Computed linear thermal expansion coefficient at 300 K and transverse speed of sound of crystals that contain lead

We calculated linear thermal expansion coefficient at 300 K and transverse speed of sound for 9 crystals that contain lead. The runs used PET-OMAD-S in UPET 0.3.1. Results are in the table.

```
crystal    structure  linear thermal expansion at 300 K (×10⁻⁶/K)  transverse speed of sound (km/s)
SnPbSeS          R3m                                           23                             1.878
CdPb3Te4        R-3m                                           22                             1.414
Ba3PbF8        Pm-3m                                           21                             1.820
CdPb2S3        P-3m1                                           20                             1.782
MgPbTeSe         R3m                                           18                             1.922
CaMo2PbO8        I-4                                           16                             2.311
Lu3PbC         Pm-3m                                            9                             2.272
Ge3PbO8         Immm                                            9                             3.261
Ti3PbB         Pm-3m                                            6                             3.035
```

The linear thermal expansion coefficient at 300 K ranges from 6 ×10⁻⁶/K for Ti3PbB to 23 ×10⁻⁶/K for SnPbSeS. The trend is negative. Crystals whose linear thermal expansion coefficient at 300 K is larger usually show a lower transverse speed of sound. An exception: SnPbSeS has a larger linear thermal expansion coefficient at 300 K than CdPb2S3 (23 ×10⁻⁶/K, 20 ×10⁻⁶/K), but a higher transverse speed of sound (1.878 km/s, 1.782 km/s).